Gathered in the table are 11 films that contain gallium, together with their ionisation energy, mean nearest-neighbour distance and minimum direct gap as calculated with VASP using PBE.

| crystal | crystal structure | film | ionisation energy (eV) | mean nearest-neighbour distance (Å) | minimum direct gap (eV) |
|---|---|---|---|---|---|
| AlGa2As2N(010) | Imm2 | 7.7 Å | 4.4 | 2.19 | 0.164 |
| GaCuSe2(110) | I-42d | 4.0 Å | 5.6 | 2.37 | 1.822 |
| AlGa2N3(010) | Imm2 | 4.8 Å | 5.4 | 1.87 | 1.802 |
| GaAs(110) | – | 10 Å, As at the surface | 4.9 | 2.48 | 0.916 |
| Al2GaSb3(010) | Imm2 | 19.8 Å | 4.7 | 2.69 | 0.901 |
| GaSb(10-10) | wurtzite | 15.2 Å | 4.4 | 2.67 | 0.383 |
| Al2Ga3SbN6(100) | – | 10 Å, Sb at the surface | 5.1 | 1.91 | 2.286 |
| Al5GaAs4P2(010) | Cm | 18.0 Å | 5.3 | 2.41 | 1.493 |
| GaAlN2(11-20) | R3m | 6.3 Å | 5.7 | 1.85 | 2.074 |
| Ga2In3As4P(11-20) | R3m | 8.4 Å | 5.0 | 2.52 | 0.970 |
| Ga4InP5(100) | Imm2 | 7.9 Å | 5.3 | 2.38 | 1.322 |

Of the crystals in the table, Al2GaSb3(010) has the largest mean nearest-neighbour distance, at 2.69 Å, while GaAlN2(11-20) has the smallest, at 1.85 Å. The data suggest that the mean nearest-neighbour distance is generally smaller in crystals whose minimum direct gap is larger. One pair that goes against it is Ga2In3As4P(11-20) and AlGa2As2N(010). Although Ga2In3As4P(11-20) has the larger minimum direct gap, 0.970 eV compared with 0.164 eV, its mean nearest-neighbour distance of 2.52 Å is larger than the 2.19 Å of AlGa2As2N(010). The comparison of GaCuSe2(110) and AlGa2N3(010) is instructive: their minimum direct gaps, 1.822 eV and 1.802 eV, nearly coincide, yet their mean nearest-neighbour distances of 2.37 Å and 1.87 Å are clearly apart.